### Defect formation energy, maximum shift of a host atom and outward shift of the neighbours of point defects in crystals that contain titanium

For 11 point defects in crystals that contain titanium, the defect formation energy, maximum shift of a host atom and outward shift of the neighbours were calculated with MACE-MPA-0 using MACE 0.3.16. The results are collected in the following table.

| crystal | crystal structure | defect | defect formation energy (eV) | max. shift of a host atom (Å) | mean outward shift of neighbours (Å) |
|---|---|---|---|---|---|
| HfTi3Ni4Si4 | P-43m | Ti vacancy, cell of 23 atoms | 3.33 | 0.04 | 0.02 |
| Hf4Ti2SiGeO16 | P-4m2 | Ti-on-Hf antisite (site 1 of 3), cell of 24 atoms | 3.08 | 0.06 | -0.01 |
| TiTaSi2 | Immm | Ta-on-Ti antisite, +1% biaxial strain in the (010) plane, cell of 32 atoms | 0.66 | 0.10 | 0.03 |
| Ti3NbC4 | R-3m | C vacancy (next to 6 Ti), cell of 31 atoms | 0.68 | 0.11 | 0.10 |
| TiSi4C5 | P3m1 | C vacancy (site 3 of 5), cell of 39 atoms | 1.04 | 0.11 | -0.10 |
| TiAl2CoNi2 | Amm2 | Al vacancy (next to 4 Al, 4 Co, 4 Ni and 2 Ti), cell of 23 atoms | 2.61 | 0.12 | -0.01 |
| BaTi2PbO6 | Imm2 | O vacancy (site 3 of 3), cell of 29 atoms | 4.96 | 0.12 | 0.10 |
| Ti2VCN2 | P3m1 | Ti vacancy (next to 6 N), cell of 23 atoms | 4.00 | 0.13 | 0.07 |
| TiNiSi4 | R-3m | Ni-on-Si antisite (10-fold site), cell of 24 atoms | -0.22 | 0.13 | -0.04 |
| TiSn3O8 | Cmmm | Sn vacancy (site 1 of 2), cell of 23 atoms | 11.02 | 0.45 | 0.14 |
| BaTiO3 | C222_1 | O vacancy (site 4 of 5), cell of 29 atoms | 5.03 | 0.46 | 0.25 |

In general, the outward shift of the neighbours is larger where the defect formation energy is higher. Against this tendency, the Ti vacancy in HfTi3Ni4Si4 has a higher defect formation energy than the C vacancy in Ti3NbC4 (3.33 eV and 0.68 eV) but a smaller outward shift of the neighbours (0.02 Å and 0.10 Å). The crystals the O vacancy in BaTiO3 and the C vacancy in TiSi4C5 mark the two ends of the range in outward shift of the neighbours, with 0.25 Å and -0.10 Å, respectively. All defects considered are neutral. Their energies refer to atoms exchanged with the pure elements.